Results for crystals of three elements: minimum optical phonon frequency, Grüneisen parameter and elastic constant C13

Below are calculated values of minimum optical phonon frequency, Grüneisen parameter and elastic constant C13 for 6 crystals of three elements. All calculations used PBEsol in Quantum ESPRESSO 7.5.

```
crystal,structure,min. optical phonon at Γ (cm⁻¹),Grüneisen parameter at 300 K,C13 (GPa)
Al2NiRh,P4/mmm,154,2.00,162.5
Al3As2P,I-4m2,88,0.51,58.1
ZnBeS2,R3m,109,0.88,48.2
Ga2SbP,P-4m2,67,0.74,47.9
KTlO2,R-3m,104,1.56,47.2
AlInP2,R3m,75,0.58,42.5
```

Al2NiRh has the highest minimum optical phonon frequency in the table, 154 cm⁻¹, and Ga2SbP the lowest, 67 cm⁻¹. Most crystals with a larger Grüneisen parameter also show a higher minimum optical phonon frequency. One exception is Ga2SbP against Al3As2P: Ga2SbP has the larger Grüneisen parameter (0.74 against 0.51), yet its minimum optical phonon frequency is lower (67 cm⁻¹ against 88 cm⁻¹). Mean minimum optical phonon frequency: 77 cm⁻¹ for the 3 crystals that contain phosphorus, 122 cm⁻¹ for the rest.